For this sheet I ran PBE+D3(BJ) calculations in VASP on 10 crystals of space group C2/m. The table gives the resulting formation energy, volume per atom and minimum direct gap. I obtained the mean atomic mass from the formula of each crystal, not from the calculations.

```
crystal   formation energy (eV/atom)  volume per atom (Å³)  minimum direct gap (eV)  mean atomic mass (u)
MoSeS                        -0.8431                  18.6                     1.34                    69
Hg6Si2O7                     -1.2907                  17.2                     1.56                    91
V2O5                         -2.1014                  11.8                     1.52                    26
Bi2S3                        -0.4328                  26.0                     1.18                   103
AsPSe3                       -0.0629                  21.8                     0.37                    69
AsPS3                        -0.1599                  19.5                     0.76                    40
AsPTe3                        0.0496                  26.2                     0.28                    98
Cd2HgCl6                     -1.0098                  25.4                     2.73                    71
MgZnS10                      -0.1950                  22.3                     1.03                    34
HgSiO3                       -1.6456                  12.9                     0.70                    55
```

The minimum direct gap ranges from 0.28 eV for AsPTe3 up to 2.73 eV for Cd2HgCl6. Crystals with a higher formation energy mostly have a smaller minimum direct gap.

The tendency does not hold for MoSeS and HgSiO3: although the formation energy of MoSeS (-0.8431 eV/atom) is higher than that of HgSiO3 (-1.6456 eV/atom), the minimum direct gap of MoSeS (1.34 eV) is larger than that of HgSiO3 (0.70 eV). The 3 crystals that contain phosphorus have a mean minimum direct gap of 0.47 eV. For the others the mean is 1.44 eV.